**Crystals that contain lead: minimum direct gaps**

This table gives the minimum direct gaps of 7 crystals that contain lead. The figures were calculated, using r2SCAN+D3(BJ) within VASP. Structural relaxation was carried out earlier with PBEsol and not repeated for these calculations. The column of mean atomic masses needs no calculation, since it comes straight from the formula.

```
crystal       structure  minimum direct gap (eV)  mean atomic mass (u)
Ba2PbBi2         Cmc2_1                    0.445                179.96
Ba2PbAs2         Cmc2_1                    0.716                126.34
Ba2PbP2          Cmc2_1                    0.868                108.76
Cs2Pb2Br3Cl3       P4mm                    2.344                102.63
Ba2PbSb2         Cmc2_1                    0.717                145.08
RbPb2I5          I4/mcm                    2.276                141.80
ZnHg2PbTe4         Pmm2                    0.844                148.02
```

- Of the crystals listed, Cs2Pb2Br3Cl3 has the largest minimum direct gap (2.344 eV) and Ba2PbBi2 the smallest (0.445 eV).
- As a general trend, a crystal with a higher mean atomic mass tends to have a smaller minimum direct gap.
- One case running against this is ZnHg2PbTe4, whose mean atomic mass (148.02 u) exceeds that of Ba2PbAs2 (126.34 u) while its minimum direct gap (0.844 eV) is larger than that of Ba2PbAs2 (0.716 eV).
- Down the group the minimum direct gap does not move monotonically: Ba2PbP2 0.868 eV, Ba2PbAs2 0.716 eV, Ba2PbSb2 0.717 eV, Ba2PbBi2 0.445 eV.
- The mean minimum direct gap is 0.686 eV among the 4 crystals that contain barium and 1.821 eV among those that do not.